Crystals of three elements: calculated density of states near the Fermi level, mean nearest-neighbour distance and formation energy

For 10 crystals of three elements, the density of states near the Fermi level, mean nearest-neighbour distance and formation energy were calculated with VASP at the PBE level. The results are given in the table.

```json
[
  {"crystal": "CoNi2Cu", "structure": "Cmmm", "DOS within 0.2 eV of the Fermi level (states/eV per atom)": 1.27, "mean nearest-neighbour distance (Å)": 2.4985, "formation energy (eV/atom)": 0.061},
  {"crystal": "AlW2N", "structure": "P6_3/mmc", "DOS within 0.2 eV of the Fermi level (states/eV per atom)": 0.51, "mean nearest-neighbour distance (Å)": 2.3440, "formation energy (eV/atom)": -0.012},
  {"crystal": "SrAg4Bi2", "structure": "R-3m", "DOS within 0.2 eV of the Fermi level (states/eV per atom)": 0.17, "mean nearest-neighbour distance (Å)": 3.0091, "formation energy (eV/atom)": -0.213},
  {"crystal": "CoPdSi2", "structure": "P2_1", "DOS within 0.2 eV of the Fermi level (states/eV per atom)": 0.44, "mean nearest-neighbour distance (Å)": 2.3998, "formation energy (eV/atom)": -0.411},
  {"crystal": "CdSnSe2", "structure": "P4/mmm", "DOS within 0.2 eV of the Fermi level (states/eV per atom)": 0.20, "mean nearest-neighbour distance (Å)": 2.9454, "formation energy (eV/atom)": -0.454},
  {"crystal": "VAlN", "structure": "P4/nmm", "DOS within 0.2 eV of the Fermi level (states/eV per atom)": 0.58, "mean nearest-neighbour distance (Å)": 2.0361, "formation energy (eV/atom)": -0.608},
  {"crystal": "TaNbC2", "structure": "C2/m", "DOS within 0.2 eV of the Fermi level (states/eV per atom)": 0.36, "mean nearest-neighbour distance (Å)": 2.2250, "formation energy (eV/atom)": -0.636},
  {"crystal": "TaCrN2", "structure": "P-3m1", "DOS within 0.2 eV of the Fermi level (states/eV per atom)": 0.60, "mean nearest-neighbour distance (Å)": 2.1163, "formation energy (eV/atom)": -0.645},
  {"crystal": "ZrTiC2", "structure": "P4/mmm", "DOS within 0.2 eV of the Fermi level (states/eV per atom)": 0.16, "mean nearest-neighbour distance (Å)": 2.2663, "formation energy (eV/atom)": -0.814},
  {"crystal": "ZnFeO2", "structure": "P4/mmm", "DOS within 0.2 eV of the Fermi level (states/eV per atom)": 0.48, "mean nearest-neighbour distance (Å)": 2.0279, "formation energy (eV/atom)": -0.869}
]
```

Where the formation energy is higher, the mean nearest-neighbour distance is mostly larger too. AlW2N goes against this: its formation energy is higher than that of CdSnSe2 (-0.012 eV/atom against -0.454 eV/atom), yet its mean nearest-neighbour distance is smaller (2.3440 Å against 2.9454 Å).